Calculated change in volume per atom, distance to the site's neighbours and maximum gap near the Fermi level for point defects in crystals that contain tin

I calculated the change in volume per atom, distance to the site's neighbours and maximum gap near the Fermi level of 11 point defects in crystals that contain tin with PBEsol in VASP, and the table below lists the results.

| crystal | crystal structure | defect | change in volume (%) | mean distance to neighbours (Å) | max. gap near the Fermi level (eV) |
|---|---|---|---|---|---|
| Cs2SnSe3 | C2/m | 8.33% Sr | -2.282 | 3.37 | 1.24 |
| ZnSnP2 | I-42d | In-doped, cell of 32 atoms | -0.212 | 2.53 | 0.78 |
| Sn2SeS3 | Imm2 | Al-doped, cell of 24 atoms | -2.814 | 2.50 | 0.28 |
| Cu2ZnSnS4 | I-4 | Ru-doped, cell of 40 atoms | 0.140 | 2.24 | 0.21 |
| Si5SnC6 | R3 | P-doped, cell of 48 atoms | 2.347 | 2.21 | 2.09 |
| HfGe2SnO8 | I-4 | 12.5% F | 7.079 | 2.08 | 1.46 |
| SnO2 | P1 | 6.25% N | 0.400 | 2.08 | 1.03 |
| Sc2SnPbO6 | R3 | Mn-doped, cell of 30 atoms | -1.617 | 2.04 | 0.90 |
| Ge3Sn3N8 | C2 | Sb-doped, cell of 28 atoms | 3.568 | 2.04 | 0.22 |
| Sn3N4 | P6_3/m | Ga-doped, cell of 28 atoms | -1.837 | 1.93 | 0.46 |
| MgZnSnO4 | Imma | Ge-doped, cell of 28 atoms | -2.572 | 1.80 | 1.06 |

I see no clear relation between the change in volume per atom and the distance to the site's neighbours in this table. Of all entries, Cs2SnSe3 with 8.33% Sr comes out with the largest distance to the site's neighbours (3.37 Å), while Ge-doped MgZnSnO4 has the smallest (1.80 Å). Averaged over the 4 crystals that contain oxygen, the distance to the site's neighbours is 2.00 Å. For the rest it is 2.40 Å.